Band gaps of crystals of space group Pmmm that contain nitrogen

Below are HSE06 values of band gaps for 7 crystals of space group Pmmm that contain nitrogen, obtained with VASP. All crystal structures had been relaxed with r2SCAN prior to these calculations. Unlike the other columns, the mean atomic mass is fixed by the formula alone.

| crystal | band gap (eV) | mean atomic mass (u) |
|---|---|---|
| YSc2InN4 | 1.7 | 43.7 |
| YSc2GaN4 | 1.6 | 38.1 |
| Sc3InN4 | 1.6 | 38.2 |
| Y3ScIn2N6 | 1.4 | 52.1 |
| YSc2AlN4 | 1.2 | 32.7 |
| Sc3AlN4 | 1.2 | 27.2 |
| YSc2BN4 | 0.9 | 30.7 |

Among these crystals, YSc2InN4 shows the largest band gap and YSc2BN4 the smallest, with 1.7 eV and 0.9 eV. Mean atomic mass and band gap tend to increase together across the table. Y3ScIn2N6 and YSc2GaN4 run against this trend. The mean atomic mass of Y3ScIn2N6 is higher (52.1 u against 38.1 u), but its band gap is smaller (1.4 eV against 1.6 eV). Crystals that contain indium (3 in total) average 1.6 eV in band gap, the others 1.2 eV. The band gap grows monotonically down the group (YSc2BN4 0.9 eV, YSc2AlN4 1.2 eV, YSc2GaN4 1.6 eV, YSc2InN4 1.7 eV).